This table lists the band gap, mean nearest-neighbour distance and density of 9 crystals that contain nitrogen, calculated with PBEsol in VASP 6.6.1. The mean atomic mass is determined by the formula and is therefore independent of the method used.

```
crystal             band gap (eV)  mean nearest-neighbour distance (Å)  mean atomic mass (u)  density (g/cm³)
LiBeN (P2_1/c)               2.59                                1.768                  9.99             1.98
Mg3Si2Ge2SnN8 (P1)           1.81                                1.868                 31.57             4.42
Hf3Sn3N8 (Imm2)              1.12                                2.103                 71.69             9.05
YGa2N3 (P-3m1)               1.09                                2.200                 45.06             6.78
Sc2ZnSnN4 (Pm)               0.80                                2.051                 41.25             4.96
Zr5HfC3N3 (Cm)               0.00                                2.288                 59.39             8.08
In4Sb3N (P-43m)              0.00                                2.461                104.82             6.05
HfTi3CN3 (P4mm)              0.00                                2.095                 47.02             7.75
TiNbN2 (P4/mmm)              0.00                                2.150                 42.20             7.04
```

In general, a larger band gap is accompanied by a smaller mean nearest-neighbour distance, with some exceptions. YGa2N3 and HfTi3CN3 run against the tendency: with a band gap of 1.09 eV against 0.00 eV, YGa2N3 has the larger band gap, whereas its mean nearest-neighbour distance, 2.200 Å against 2.095 Å, is larger. Hf3Sn3N8 and Sc2ZnSnN4 also do not follow the tendency. The band gap of Hf3Sn3N8 is 1.12 eV and that of Sc2ZnSnN4 is 0.80 eV, so Hf3Sn3N8 has the larger band gap. Its mean nearest-neighbour distance, however, is 2.103 Å, which is larger than the 2.051 Å of Sc2ZnSnN4.